All values below come from PET-OMAD-S calculations in UPET 0.3.1 and give the elastic constant C13, Poisson's ratio and density of 9 crystals of space group R-3m.

| crystal | C13 (GPa) | Poisson's ratio | density (g/cm³) |
|---|---|---|---|
| Ca2PI | 19.1 | 0.2410 | 3.463 |
| Al2SbP | 57.6 | 0.3091 | 4.481 |
| Ga13Ge2 | 21.8 | 0.3127 | 4.994 |
| LiSbTe2 | 16.5 | 0.2076 | 5.835 |
| Ti3V2N5 | 201.6 | 0.2673 | 5.858 |
| Al4CuIr | 76.0 | 0.3254 | 6.193 |
| ScAuO2 | 115.4 | 0.3809 | 8.401 |
| GaAuTe2 | 63.4 | 0.3329 | 9.184 |
| Hf3Nb2CN4 | 184.9 | 0.2561 | 11.723 |

Crystals with a higher elastic constant C13 tend to have a higher density as well. Compare Ti3V2N5 with GaAuTe2: the elastic constant C13 of Ti3V2N5 is higher at 201.6 GPa (against 63.4 GPa), but its density of 5.858 g/cm³ is lower than the 9.184 g/cm³ of GaAuTe2. The density ranges from 3.463 g/cm³ for Ca2PI to 11.723 g/cm³ for Hf3Nb2CN4.